Calculated maximum zone-centre phonon frequency without LO shift, minimum optical phonon frequency and transverse speed of sound for crystals of space group Cmmm

We calculated the maximum zone-centre phonon frequency without LO shift, minimum optical phonon frequency and transverse speed of sound for 13 crystals of space group Cmmm, using PBE in VASP, and collected the results in the table that follows.

```
crystal   max. phonon at Γ, no LO shift (cm⁻¹)  min. optical phonon at Γ (cm⁻¹)  transverse speed of sound (km/s)
WMo                                        242                              138                               3.0
HfGeO4                                     774                              138                               3.8
ZrGeO4                                     757                              132                               4.3
IrWO4                                      717                              110                               2.9
MnGeO4                                     772                              107                               4.2
AlMo                                       351                               80                               3.4
TiGeO4                                     772                               66                               4.8
Na6BrCl5                                   191                               62                               2.5
NiAg3                                      208                               43                               1.9
NbSi                                       395                              -83                               3.5
NbAlO4                                     799                              -98                               4.9
HfTeO4                                     682                             -234                               3.1
VGaO4                                      766                             -388                               4.3
```

There is a tendency here: where the transverse speed of sound is higher, the maximum zone-centre phonon frequency without LO shift is usually higher too. Compare AlMo with IrWO4. The transverse speed of sound is higher for AlMo (3.4 km/s against 2.9 km/s), but the maximum zone-centre phonon frequency without LO shift of AlMo is lower (351 cm⁻¹ against 717 cm⁻¹). Of all the crystals here, the transverse speed of sound is highest for NbAlO4 (4.9 km/s) and lowest for NiAg3 (1.9 km/s). The series TiGeO4 4.8 km/s, ZrGeO4 4.3 km/s, HfGeO4 3.8 km/s swaps a single element for the next one down its group, and the transverse speed of sound goes down each time. A quick word on the negative numbers below. They are imaginary phonon frequencies written with a minus sign, and having even one of them means this form of the structure is not stable.